## The density and mean nearest-neighbour distance of crystals of space group Amm2 from calculations

We use UPET with PET-MAD-S 1.6+D3(BJ) to calculate the density and mean nearest-neighbour distance of 14 crystals of space group Amm2. The table shows the results. The mean atomic mass does not come from the calculations. It follows directly from the chemical formula.

<table>
<tr><th>crystal</th><th>mean atomic mass (u)</th><th>density (g/cm³)</th><th>mean nearest-neighbour distance (Å)</th></tr>
<tr><td>GaIn3Sb3P</td><td>101</td><td>5.52</td><td>2.5992</td></tr>
<tr><td>In4SbAs3</td><td>101</td><td>5.67</td><td>2.6513</td></tr>
<tr><td>ZrHf2SiSe8</td><td>92</td><td>6.03</td><td>2.5216</td></tr>
<tr><td>HfPbO3</td><td>87</td><td>10.14</td><td>2.0948</td></tr>
<tr><td>In4SbP3</td><td>84</td><td>5.10</td><td>2.5772</td></tr>
<tr><td>RbKAu2O4</td><td>73</td><td>6.06</td><td>2.1873</td></tr>
<tr><td>Ga4SbP3</td><td>62</td><td>4.68</td><td>2.3839</td></tr>
<tr><td>Mg4Te2SeS</td><td>58</td><td>3.40</td><td>2.5755</td></tr>
<tr><td>Al2Ga2As3P</td><td>56</td><td>4.26</td><td>2.4036</td></tr>
<tr><td>Ga4AsP3</td><td>56</td><td>4.52</td><td>2.3584</td></tr>
<tr><td>MgSn3O4</td><td>56</td><td>5.28</td><td>2.0888</td></tr>
<tr><td>Al4SbP3</td><td>40</td><td>3.01</td><td>2.4017</td></tr>
<tr><td>MgZn3O4</td><td>36</td><td>5.06</td><td>1.9605</td></tr>
<tr><td>Li5PS4Cl2</td><td>22</td><td>2.05</td><td>2.2115</td></tr>
</table>

Crystals with a higher density tend to have a higher mean atomic mass as well. MgZn3O4 does not follow this trend. Its density is higher than that of Mg4Te2SeS (5.06 g/cm³ against 3.40 g/cm³), but its mean atomic mass is lower (36 u against 58 u).

Why is Mg4Te2SeS less dense than MgZn3O4 when its atoms are heavier? Each atom in Mg4Te2SeS takes up 28.259 Å³, while in MgZn3O4 it takes up 11.676 Å³. With density given by mean atomic mass over volume per atom, the larger volume wins. The same happens with RbKAu2O4 and GaIn3Sb3P. RbKAu2O4 has the higher density, at 6.06 g/cm³ compared with 5.52 g/cm³ for GaIn3Sb3P, but its mean atomic mass is lower, at 73 u against 101 u. The larger volume per atom of GaIn3Sb3P accounts for its lower density. It amounts to 30.458 Å³, compared with 19.965 Å³ for RbKAu2O4. Because density is mean atomic mass over volume per atom, this outweighs the heavier atoms of GaIn3Sb3P. In4SbP3 and MgZn3O4 have nearly the same density (5.10 g/cm³ and 5.06 g/cm³), but their mean atomic masses differ clearly (84 u and 36 u). We see a steady rise of the density along Al4SbP3 3.01 g/cm³, Ga4SbP3 4.68 g/cm³, In4SbP3 5.10 g/cm³, where each step swaps one element for the next heavier member of its group.